Computed mean nearest-neighbour distance and surface energy of films that contain antimony

Let's start with the table. It holds the mean nearest-neighbour distance and surface energy of 7 films that contain antimony, all computed with PET-OMAD-S in UPET 0.3.1.

```json
[
  {"crystal": "AlSb(110)", "crystal structure": "zinc blende", "film": "4.4 Å", "mean nearest-neighbour distance (Å)": 2.6189, "surface energy (J/m²)": 0.548},
  {"crystal": "OsSbS(001)", "crystal structure": "P2_1/c", "film": "8.7 Å", "mean nearest-neighbour distance (Å)": 2.3696, "surface energy (J/m²)": 1.257},
  {"crystal": "Nb2SbC(11-20)", "crystal structure": "P6_3/mmc", "film": "8.3 Å", "mean nearest-neighbour distance (Å)": 2.3152, "surface energy (J/m²)": 2.022},
  {"crystal": "Rb3Sb(0001)", "crystal structure": "P6_3/mmc", "film": "5.6 Å", "mean nearest-neighbour distance (Å)": 3.7245, "surface energy (J/m²)": 0.158},
  {"crystal": "Ga2In2SbAs3(010)", "crystal structure": "Cm", "film": "10.6 Å", "mean nearest-neighbour distance (Å)": 2.5227, "surface energy (J/m²)": 0.479},
  {"crystal": "SbSe3(100)", "crystal structure": "P4/mmm", "film": "8.7 Å", "mean nearest-neighbour distance (Å)": 2.6596, "surface energy (J/m²)": 0.076},
  {"crystal": "In2SbN(11-20)", "crystal structure": "R3m", "film": "7.8 Å", "mean nearest-neighbour distance (Å)": 2.3178, "surface energy (J/m²)": 0.198}
]
```

The surface energy spans from 0.076 J/m² for SbSe3(100) up to 2.022 J/m² for Nb2SbC(11-20). Roughly speaking, the crystals with the larger mean nearest-neighbour distance are the ones with the lower surface energy, though there are exceptions. Not every pair fits. For AlSb(110) the mean nearest-neighbour distance is 2.6189 Å and for In2SbN(11-20) it is 2.3178 Å, so AlSb(110) is ahead there. Its surface energy, however, is higher: 0.548 J/m² for AlSb(110), 0.198 J/m² for In2SbN(11-20). Nb2SbC(11-20) (2.3152 Å) and In2SbN(11-20) (2.3178 Å) are close in mean nearest-neighbour distance. In surface energy they are clearly apart, at 2.022 J/m² and 0.198 J/m².